Crystals of space group R3m: density, volume per atom and formation energy

Listed below are 11 crystals of space group R3m together with their density, volume per atom and formation energy, as calculated in VASP 6.6.1 at the PBEsol level. Unlike the other columns, the mean atomic mass is fixed by the formula and was not computed.

```
crystal      density (g/cm³)  volume per atom (Å³)  formation energy (eV/atom)  mean atomic mass (u)
NbGe2Sb                  7.4                20.111                       0.065                    90
PtGe4Te2Se3              7.4                21.892                      -0.131                    98
Ta2Si3Ge3C2              7.2                15.953                       0.389                    69
TaCu3TeSe3               6.7                22.780                      -0.416                    92
Zn2Ge2C3                 6.1                12.111                       0.747                    45
NbVSiC                   6.0                12.628                      -0.475                    46
AlFe3N4                  5.5                 9.529                      -0.492                    31
Al3In2N5                 5.1                12.395                      -0.802                    38
TiAl2Co                  4.6                14.493                      -0.135                    40
InSiP                    4.1                23.448                      -0.085                    58
Al4Sb2AsP                3.7                25.342                      -0.245                    57
```

The volume per atom ranges from 9.529 Å³ for AlFe3N4 up to 25.342 Å³ for Al4Sb2AsP. As a general trend, a crystal with a larger volume per atom tends to have a higher mean atomic mass too. Compare Al4Sb2AsP with NbGe2Sb. The volume per atom is 25.342 Å³ for Al4Sb2AsP and 20.111 Å³ for NbGe2Sb, so Al4Sb2AsP has the larger volume per atom, but its mean atomic mass is lower: 57 u against 90 u.